Distance to the site's neighbours and change in volume per atom across a set of point defects in crystals that contain potassium

The table below collects the distance to the site's neighbours and change in volume per atom of 16 point defects in crystals that contain potassium, all of them calculated with r2SCAN in VASP 6.6.1.

```
crystal    crystal structure                      defect  mean distance to neighbours (Å)  change in volume (%)
KSnAs                 P6_3mc  Bi-doped, cell of 24 atoms                             2.80                  1.77
K3BaSe2Cl             P4/mmm   I-doped, cell of 28 atoms                             3.43                  2.27
KMgF3       cubic perovskite                    12.5% Cu                             2.01                  0.59
KPt2S3                  R-3m   P-doped, cell of 24 atoms                             2.29                  0.56
K2OsBr6                Fm-3m  Cl-doped, cell of 36 atoms                             2.32                  0.14
K2PtC2                 P-3m1                     8.33% B                             1.40                  1.45
KZnF3       cubic perovskite                      25% Ga                             2.06                  3.23
K2Sn2O3                 R-3m  Sb-doped, cell of 28 atoms                             1.99                 -1.93
KS                     P-62m  Se-doped, cell of 36 atoms                             2.28                  0.75
KTaO3       cubic perovskite                      25% Pb                             2.81                  1.18
KNa2BN2               I4/mmm  Pb-doped, cell of 30 atoms                             2.71                  4.36
KTiPBr2                P-6m2  Sn-doped, cell of 35 atoms                             2.84                  2.54
K3NbO8                 I-42m  Na-doped, cell of 48 atoms                             2.68                 -1.74
K2NaAlF6               Fm-3m  Li-doped, cell of 40 atoms                             2.16                 -2.14
KBrO3                    R3m                    14.3% Ba                             2.90                 -2.42
KRu2BiO6                Imm2                     8.33% N                             1.79                  0.48
```

The largest distance to the site's neighbours in the table belongs to I-doped K3BaSe2Cl and the smallest to K2PtC2 with 8.33% B, the two values being 3.43 Å and 1.40 Å. As far as this set of crystals is concerned, the distance to the site's neighbours gives no clear indication of the change in volume per atom.